### Calculated maximum shift of a host atom, density of states near the Fermi level and defect formation energy for a set of point defects in crystals that contain tantalum

Unnamed-code calculations with r2SCAN give the maximum shift of a host atom, density of states near the Fermi level and defect formation energy of the 9 point defects in crystals that contain tantalum listed here.

```
crystal      crystal structure                                                           defect  max. shift of a host atom (Å)  DOS within 0.4 eV of the Fermi level (states/eV per atom)  defect formation energy (eV)
Ta8W                    I4/mmm                                 N interstitial, cell of 28 atoms                          0.365                                                        1.0                          −2.9
TaC                     P6_3mc                                 C interstitial, cell of 37 atoms                          0.312                                                        0.3                           2.1
Ta5Si3                P6_3/mcm                                     Si vacancy, cell of 31 atoms                          0.281                                                        0.6                           2.1
Ta3WMo2                   Amm2        Ta vacancy (next to 2 Mo, 4 Ta and 2 W), cell of 35 atoms                          0.107                                                        0.7                           4.1
Ta2W3Si5Ge5                 Cm  Si vacancy (next to 1 Ge, 4 Si, 4 Ta and 1 W), cell of 44 atoms                          0.094                                                        0.3                           2.9
TiTaCN                     R3m                                      N vacancy, cell of 27 atoms                          0.086                                                        0.4                           2.4
TaW7N8                      Pm                        N vacancy (site 8 of 8), cell of 31 atoms                          0.070                                                        0.4                           0.5
Ba3Ti2TaO9              P4/mmm                              Ta-on-Ti antisite, cell of 30 atoms                          0.068                                                        0.2                           1.2
Ta3W4                       R3                               W-on-Ta antisite, cell of 35 atoms                          0.028                                                        0.5                          −0.3
```

Across the table, the density of states near the Fermi level gives little indication of the defect formation energy. Extremes of defect formation energy: the Ta vacancy in Ta3WMo2 at 4.1 eV and the N interstitial in Ta8W at −2.9 eV.